# Results for crystals of space group I-4: Debye temperature, Young's modulus, elastic constant C12 and longitudinal speed of sound

Using UPET at the PET-OMat-S+D3(BJ) level, we calculated the Debye temperature, Young's modulus, elastic constant C12 and longitudinal speed of sound of 7 crystals of space group I-4. The results are tabulated below.

| crystal | elastic Debye temperature (K) | Young's modulus (GPa) | C12 (GPa) | longitudinal speed of sound (km/s) |
|---|---|---|---|---|
| MgCdSn2As4 | 223 | 54.69 | 43.2 | 3.958 |
| MgCdSn2P4 | 299 | 74.18 | 48.8 | 4.884 |
| Ga5Sb4As | 260 | 77.95 | 32.0 | 4.150 |
| Ga4InAs5 | 289 | 85.48 | 38.7 | 4.489 |
| Ga4InAs4P | 310 | 92.90 | 39.4 | 4.702 |
| Ga4InAsP4 | 362 | 106.82 | 46.2 | 5.382 |
| YGa2InN4 | 405 | 135.35 | 119.1 | 5.917 |

The elastic constant C12 and the longitudinal speed of sound broadly move together: crystals with a higher elastic constant C12 mostly show a higher longitudinal speed of sound. The tendency does not hold for MgCdSn2As4 and Ga4InAs5. The elastic constant C12 is 43.2 GPa for MgCdSn2As4 and 38.7 GPa for Ga4InAs5, while the longitudinal speed of sound is 3.958 km/s and 4.489 km/s respectively, so the longitudinal speed of sound of MgCdSn2As4 is lower. The highest elastic constant C12 in the table belongs to YGa2InN4, at 119.1 GPa, and the lowest to Ga5Sb4As, at 32.0 GPa.